The distance to the site's neighbours, substitution energy and maximum gap near the Fermi level below are computed values. We got them with r2SCAN in VASP, for 7 chlorine-doped crystals.

```
crystal     crystal structure                      defect  mean distance to neighbours (Å)  substitution energy (eV)  max. gap near the Fermi level (eV)
Pb4Se3S                P4/mmm  Cl-doped, cell of 32 atoms                            3.173                    -0.204                                 0.4
NaTlO2                   R-3m  Cl-doped, cell of 28 atoms                            2.676                     1.158                                 0.9
Ba2SrSn3O9              P-3m1  Cl-doped, cell of 30 atoms                            2.533                     3.351                                 0.9
BAs               zinc blende  Cl-doped, cell of 54 atoms                            2.348                     4.403                                 0.5
GeO2                 P4_2/mnm  Cl-doped, cell of 24 atoms                            2.275                     5.757                                 1.4
BP                   wurtzite  Cl-doped, cell of 72 atoms                            2.259                     5.005                                 0.5
AlF3                     R-3c  Cl-doped, cell of 32 atoms                            2.182                     4.108                                 7.1
```

- The substitution energy runs from -0.204 eV for Cl-doped Pb4Se3S up to 5.757 eV for Cl-doped GeO2.
- The substitution energy and the distance to the site's neighbours mostly pull in opposite directions. The crystals with the higher substitution energy tend to have the smaller distance to the site's neighbours.
- The trend isn't perfect. Compare Cl-doped GeO2 with Cl-doped AlF3. Substitution energy: 5.757 eV and 4.108 eV. Distance to the site's neighbours: 2.275 Å and 2.182 Å. So Cl-doped GeO2 has the higher substitution energy, but its distance to the site's neighbours is larger.

A note on the defects. They are neutral. The energies refer to exchange of atoms with the pure elements.